### Computed bulk modulus, band gap and volume per atom for a set of crystals that contain gallium

The table contains 9 crystals that contain gallium. For each crystal it shows the bulk modulus, band gap and volume per atom, calculated with PBE+D3 in VASP 6.6.1.

| crystal | structure | bulk modulus (GPa) | band gap (eV) | volume per atom (Å³) |
|---|---|---|---|---|
| GaInSb2 | P-4m2 | 45 | 0.00 | 32.40 |
| GaSb | zinc blende | 49 | 0.00 | 29.38 |
| CaLiGaAs2 | P3m1 | 50 | 0.00 | 21.09 |
| GaInAs2 | P-4m2 | 57 | 0.00 | 26.01 |
| GaAs | zinc blende | 65 | 0.30 | 23.25 |
| GaAs | wurtzite | 65 | 0.31 | 23.23 |
| GaAs | NiAs type | 72 | 0.00 | 19.30 |
| GaAs | rock salt | 74 | 0.00 | 19.13 |
| GaInCu2O4 | P-3m1 | 132 | 0.37 | 12.62 |

In general, the volume per atom is smaller where the bulk modulus is higher, although there are exceptions. Compare GaAs (zinc blende) and CaLiGaAs2. GaAs (zinc blende) has the higher bulk modulus, 65 GPa against 50 GPa. Its volume per atom, however, is larger: 23.25 Å³ against 21.09 Å³.

A band gap from PBE+D3 is usually smaller than the measured band gap of the same crystal.